Here we have 10 tin-doped crystals. For each one the table gives the change in volume per atom, maximum atomic spin moment and distance to the site's neighbours. These are calculated values, from PBEsol runs in the unnamed plane-wave code.

| crystal | crystal structure | defect | change in volume (%) | max. spin moment of an atom (μB) | mean distance to neighbours (Å) |
|---|---|---|---|---|---|
| FeCo2Ge | Heusler | Sn-doped, cell of 32 atoms | 1.7 | 2.82 | 2.5417 |
| ZrTi2Cr2N5 | R3m | Sn-doped, cell of 40 atoms | 2.4 | 2.21 | 2.1580 |
| Co | hcp | Sn-doped, cell of 36 atoms | 2.1 | 1.67 | 2.5511 |
| LaVO4 | P2_1/c | Sn-doped, cell of 24 atoms | 3.2 | 0.52 | 1.9728 |
| PbSb2S3O3 | Cm | Sn-doped, cell of 27 atoms | 0.3 | 0.26 | 2.0909 |
| Ca2Nb2O7 | Fd-3m | Sn-doped, cell of 44 atoms | 0.2 | 0.23 | 2.0445 |
| Na3VO4 | I-42m | Sn-doped, +2.4% biaxial strain in the (001) plane, cell of 32 atoms | 2.7 | 0.16 | 1.9632 |
| LiTa2AgO6 | R3 | Sn-doped, cell of 40 atoms | 0.2 | 0.15 | 2.0602 |
| CuPN2 | I-42d | Sn-doped, cell of 40 atoms | 3.6 | 0.09 | 2.0090 |
| SrCaSb | I4/mmm | Sn-doped, cell of 30 atoms | 0.0 | 0.03 | 3.3551 |

In this table, knowing the maximum atomic spin moment of a crystal tells you little about its change in volume per atom. The two are not clearly linked. Compare two groups. Group one: the 5 crystals that contain oxygen, with a mean maximum atomic spin moment of 0.26 μB. Group two: the rest, with 1.36 μB. In this set, Sn-doped FeCo2Ge has the largest maximum atomic spin moment: 2.82 μB. Sn-doped SrCaSb lies at the other end, with 0.03 μB.